### Computed values of elastic constant C12 and volume per atom for crystals that contain cobalt

For 13 crystals that contain cobalt, the elastic constant C12 and volume per atom were computed at the HSE06 level with the unnamed plane-wave code. The results are collected in the table.

| crystal | structure | C12 (GPa) | volume per atom (Å³) |
|---|---|---|---|
| V2Co | I4/mcm | 232 | 12.17 |
| V6CoRh | Pm-3 | 134 | 12.63 |
| Ti2Co3Ir3 | R-3m | 170 | 12.80 |
| AlCo2Ge2 | P-3m1 | 73 | 13.01 |
| MnCoRhGe | F-43m | 129 | 13.13 |
| AlGa2Co2 | P-3m1 | 113 | 13.20 |
| Ti3Co2Cu | P4/mmm | 309 | 13.24 |
| Al2Co | antifluorite | 88 | 14.56 |
| ScCo | CsCl type | 66 | 14.87 |
| TiAl5Co | P4/mmm | 51 | 14.97 |
| Nb6CoRh | Pm-3 | 116 | 16.41 |
| In2Co | P4/mmm | 43 | 19.00 |
| In4CoPd | P4/mmm | 69 | 20.55 |

The elastic constant C12 is mostly lower where the volume per atom is larger. Against this trend, the elastic constant C12 of Ti3Co2Cu (309 GPa) is higher than that of V6CoRh (134 GPa), even though the volume per atom of Ti3Co2Cu (13.24 Å³) is larger than that of V6CoRh (12.63 Å³). Nb6CoRh and AlCo2Ge2 also depart from the tendency. Although a larger volume per atom is found for Nb6CoRh (16.41 Å³ against 13.01 Å³), its elastic constant C12 is higher, with 116 GPa against 73 GPa for AlCo2Ge2. The largest volume per atom in the table is found for In4CoPd (20.55 Å³), the smallest for V2Co (12.17 Å³).